All values of ionisation energy, band gap, electron affinity and mean nearest-neighbour distance in this table come from PBE calculations performed with VASP on 12 sheets that contain bromine.

| crystal | ionisation energy (eV) | band gap (eV) | electron affinity (eV) | mean nearest-neighbour distance (Å) |
|---|---|---|---|---|
| KBr | 6.0 | 4.43 | 1.612 | 3.29 |
| SnPbI2Br2 | 6.3 | 2.04 | 4.214 | 3.11 |
| SnPbBr4 | 6.5 | 2.23 | 4.313 | 3.04 |
| BiBr3 | 7.3 | 2.99 | 4.304 | 2.90 |
| GdYBr6 | 7.5 | 2.34 | 5.207 | 2.82 |
| GdLuBr6 | 7.5 | 2.31 | 5.202 | 2.77 |
| MgCdHg2Br8 | 7.0 | 2.11 | 4.926 | 2.77 |
| MgHgBr4 | 7.0 | 2.06 | 4.943 | 2.74 |
| InBr3 | 7.4 | 2.86 | 4.495 | 2.73 |
| MnBr2 | 6.0 | 1.59 | 4.450 | 2.70 |
| CrAlBr6 | 6.5 | 1.74 | 4.794 | 2.52 |
| Ge2BrN | 4.8 | 0.73 | 4.120 | 2.16 |

Moving to entries with a larger electron affinity, one usually finds that the ionisation energy is higher as well. Compared with BiBr3, CrAlBr6 has a larger electron affinity (4.794 eV vs. 4.304 eV) and still a lower ionisation energy (6.5 eV vs. 7.3 eV), contrary to the trend. Among these crystals, GdYBr6 has the largest electron affinity, 5.207 eV, and KBr the smallest electron affinity, 1.612 eV.